This update covers 10 films with (100) faces, with the surface energy and electron affinity of each calculated with PBE in CP2K.

| crystal | crystal structure | film | surface energy (J/m²) | electron affinity (eV) |
|---|---|---|---|---|
| Cs2PdI2F4(100) | C2/m | 8.8 Å | 0.13 | 5.00 |
| TiO2(100) | Pbcn | 4.5 Å | 1.03 | 4.85 |
| Al3AsP2(100) | Imm2 | 11.8 Å | 0.85 | 4.52 |
| AlGa4Sb5(100) | Imm2 | 6.6 Å | 0.49 | 4.48 |
| SiGeO4(100) | P-42_1m | 4.4 Å | 0.28 | 4.31 |
| TaNbO5(100) | Pmn2_1 | 3.9 Å | 0.55 | 3.96 |
| MnCdTe2(100) | Pmn2_1 | 4.6 Å | 0.21 | 3.77 |
| ScAlN2(100) | C2/m | 19.7 Å | 1.06 | 3.12 |
| HfO2(100) | I4_1/amd | 4.0 Å | 0.96 | 2.82 |
| SrI2(100) | Pnma | 18.9 Å | 0.07 | 2.34 |

Put side by side, the surface energy and electron affinity values show no clear pattern. None of the other crystals reaches the surface energy of ScAlN2(100), which is 1.06 J/m², and none goes below that of SrI2(100), which is 0.07 J/m². Splitting the table, we find a mean surface energy of 0.80 J/m² for the 3 crystals that contain aluminium and 0.46 J/m² for the others.